Computed maximum zone-centre phonon frequency without LO shift and mean nearest-neighbour distance for a set of crystals of space group P-6m2

Listed below are 13 crystals of space group P-6m2 and their maximum zone-centre phonon frequency without LO shift and mean nearest-neighbour distance, each computed in UPET with PET-OMAD-S.

```
crystal	max. phonon at Γ, no LO shift (cm⁻¹)	mean nearest-neighbour distance (Å)
TiMo3N4	654.71	2.13
TaMoN2	574.73	2.19
HfGeN2	563.43	2.26
Ta6AlGeC4	645.69	2.28
AuBiS2	404.82	2.39
Li6BiP	476.97	2.53
PtRu3	272.28	2.62
Mg4CuAs3	376.30	2.64
NiIr11	258.81	2.67
KIn6Cu4	173.83	2.74
Zn2SbI	152.90	2.82
InCuSn2	174.02	2.87
In5Hg	106.00	3.25
```

The maximum zone-centre phonon frequencies without LO shift roughly run against the mean nearest-neighbour distances, with the lower maximum zone-centre phonon frequencies without LO shift found mostly among the crystals of larger mean nearest-neighbour distance. This does not hold for Ta6AlGeC4 compared with TaMoN2. With a larger mean nearest-neighbour distance, 2.28 Å versus 2.19 Å, Ta6AlGeC4 nonetheless has a higher maximum zone-centre phonon frequency without LO shift, 645.69 cm⁻¹ versus 574.73 cm⁻¹.